Below are calculated values of the distance to the site's neighbours and change in volume per atom for 6 point defects in crystals that contain zirconium, obtained with WC in Quantum ESPRESSO 7.5.

```
crystal     crystal structure   defect  mean distance to neighbours (Å)  change in volume (%)
BaZrO3       cubic perovskite  16.7% P                             2.60                 11.30
ZrTi2PdSi4                 Pm   25% Ge                             2.67                  2.55
ZrHf3N4                  Pmmm    25% C                             2.27                  2.01
ZrHf2TiN4                P2/m    25% O                             2.32                  0.84
ZrH                  P4_2/mmc   25% Hf                             2.00                 -1.13
Zr4HfN5                I4/mmm   25% Ti                             2.22                 -3.57
```

ZrTi2PdSi4 with 25% Ge stands out with the largest distance to the site's neighbours, 2.67 Å, whereas the smallest value, 2.00 Å, is found for ZrH with 25% Hf. The change in volume per atom and the distance to the site's neighbours broadly rise together: a larger change in volume per atom usually comes with a larger distance to the site's neighbours. BaZrO3 with 16.7% P and ZrTi2PdSi4 with 25% Ge go against this tendency: with a change in volume per atom of 11.30 %, BaZrO3 with 16.7% P exceeds ZrTi2PdSi4 with 25% Ge (2.55 %) in this respect, yet its distance to the site's neighbours, 2.60 Å, is smaller than that of ZrTi2PdSi4 with 25% Ge, 2.67 Å.